Crystals of four elements: formation energy, mean nearest-neighbour distance and net spin moment per atom

This entry collects formation energy, mean nearest-neighbour distance and net spin moment per atom for 7 crystals of four elements. None of the values is measured: I calculated all of them in VASP 6.6.1 with PBEsol.

\begin{tabular}{lrrrr}
\hline
crystal & structure & formation energy (eV/atom) & mean nearest-neighbour distance (Å) & net moment per atom (μB) \\
\hline
MnNi5CuPt & Pmmm & -0.037 & 2.48 & 0.71 \\
MnFe2Ni3B6 & Amm2 & -0.408 & 1.95 & 0.18 \\
SrEuAu2As2 & P-3m1 & -0.945 & 2.80 & 1.16 \\
TiNi4GeO8 & F-43m & -1.444 & 1.88 & 0.57 \\
AlFeBi2O6 & R3 & -1.718 & 2.00 & 0.50 \\
KGdSn2O6 & P4/mmm & -2.157 & 2.17 & 0.70 \\
KMnTlF4 & I4mm & -2.271 & 2.24 & 0.71 \\
\hline
\end{tabular}

On the whole, the net spin moment per atom is larger where the mean nearest-neighbour distance is larger. MnFe2Ni3B6 has a larger mean nearest-neighbour distance than TiNi4GeO8 (1.95 Å against 1.88 Å), yet its net spin moment per atom is smaller: 0.18 μB against 0.57 μB. Of the crystals listed, SrEuAu2As2 has the largest mean nearest-neighbour distance, 2.80 Å, and TiNi4GeO8 the smallest, 1.88 Å.